## Calculated density and formation energy of crystals that contain rhenium

This page gathers density and formation energy for 15 crystals that contain rhenium. None of these numbers are measured. They come from r2SCAN+rVV10 calculations run in VASP 6.6.1. We list the mean atomic mass for reference. It is obtained from the formula alone.

```
crystal     structure  density (g/cm³)  mean atomic mass (u)  formation energy (eV/atom)
AgRe        CsCl type             15.9                   147                      1.2821
ReSnTe3S         P3m1              8.0                   120                      0.0774
ReSnTe4          P2/m              8.0                   136                      0.0046
ReTeS           P-6m2              9.0                   115                     -0.0593
Re3WTe7S           Pm              9.3                   139                     -0.0700
ReTeS             R3m              9.1                   115                     -0.0763
PtReTe2Se2         Pm              9.5                   132                     -0.1221
ReSnSe4          P2/m              7.3                   103                     -0.2559
ReSeS           P-6m2              8.5                    99                     -0.2559
ReSnS4          P-6m2              5.9                    72                     -0.2901
ReMoSe2S2        P3m1              7.3                    84                     -0.5732
Ta2ReMoP4        Pmm2             10.7                    96                     -0.6986
ReMo3S8          Pmm2              5.6                    61                     -0.8969
Nb2ReMoS8        Pmm2              5.4                    60                     -1.0174
NaReO4       I4_1/amd              4.8                    46                     -1.8699
```

The highest formation energy in the table belongs to AgRe (1.2821 eV/atom). The lowest formation energy belongs to NaReO4 (-1.8699 eV/atom). If you compare pairs of crystals, the one with the higher mean atomic mass mostly also has the higher formation energy. Compare Re3WTe7S with ReSnTe3S: Re3WTe7S has a higher mean atomic mass (139 u versus 120 u), and still its formation energy of -0.0700 eV/atom is lower than the 0.0774 eV/atom of ReSnTe3S. Averaged over the 4 crystals that contain molybdenum, the formation energy is -0.7965 eV/atom, compared with -0.1487 eV/atom for the rest.